Using VASP with r2SCAN+rVV10, the mean nearest-neighbour distance, minimum direct gap and energy above the bulk of 6 sheets that contain indium were calculated, and they are listed in the following table.

| crystal | form | mean nearest-neighbour distance (Å) | minimum direct gap (eV) | energy above the bulk (J/m²) |
|---|---|---|---|---|
| InSe | single layer | 2.644 | 2.12 | 0.24 |
| GaInSe3 | single layer | 2.486 | 0.84 | 0.31 |
| In2SeS | 2 layers | 2.564 | 1.69 | 0.25 |
| GaInS2 | 4 layers | 2.430 | 1.07 | 0.29 |
| InGeSbTe4 | single layer | 2.944 | 0.90 | 0.33 |
| InTe | 3 layers | 2.815 | 1.23 | 0.23 |

The largest minimum direct gap belongs to InSe, at 2.12 eV, while GaInSe3 has the smallest, at 0.84 eV. As a tendency, the minimum direct gap decreases as the energy above the bulk increases, so crystals with a higher energy above the bulk mostly show a smaller minimum direct gap. InSe goes against this tendency: its energy above the bulk is higher than that of InTe (0.24 J/m² against 0.23 J/m²), yet its minimum direct gap is larger (2.12 eV against 1.23 eV). For the 3 crystals that contain selenium, the mean minimum direct gap comes to 1.55 eV. The remaining crystals have a mean of 1.07 eV.